Table of density and volume per atom for crystals that contain oxygen

The following table holds calculated values. It gives the density and volume per atom for 6 crystals that contain oxygen. The calculations used PBEsol+SOC in VASP. The column for mean atomic mass needs no calculation. It is taken from the chemical formula.

```json
[
  {"crystal": "PbZrO3", "structure": "Amm2", "density (g/cm³)": 8.0, "mean atomic mass (u)": 69.28, "volume per atom (Å³)": 14.5},
  {"crystal": "CoO", "structure": "zinc blende", "density (g/cm³)": 6.1, "mean atomic mass (u)": 37.47, "volume per atom (Å³)": 10.3},
  {"crystal": "PbO", "structure": "Pbcm", "density (g/cm³)": 9.6, "mean atomic mass (u)": 111.60, "volume per atom (Å³)": 19.2},
  {"crystal": "BaZrO3", "structure": "cubic perovskite", "density (g/cm³)": 6.2, "mean atomic mass (u)": 55.31, "volume per atom (Å³)": 14.7},
  {"crystal": "MnO", "structure": "rock salt", "density (g/cm³)": 5.4, "mean atomic mass (u)": 35.47, "volume per atom (Å³)": 11.0},
  {"crystal": "SrO", "structure": "rock salt", "density (g/cm³)": 5.1, "mean atomic mass (u)": 51.81, "volume per atom (Å³)": 16.9}
]
```

The density ranges from 5.1 g/cm³ for SrO to 9.6 g/cm³ for PbO. Where the mean atomic mass is higher, the density is usually higher too. Compare SrO with CoO. The mean atomic mass is higher for SrO (51.81 u against 37.47 u). The density is lower for SrO (5.1 g/cm³ against 6.1 g/cm³). This runs against the tendency. SrO is less dense than CoO, although its atoms are heavier. The reason is the space they occupy. The volume per atom of SrO is 16.9 Å³, against 10.3 Å³ for CoO. Since density is mean atomic mass over volume per atom, this explains the difference.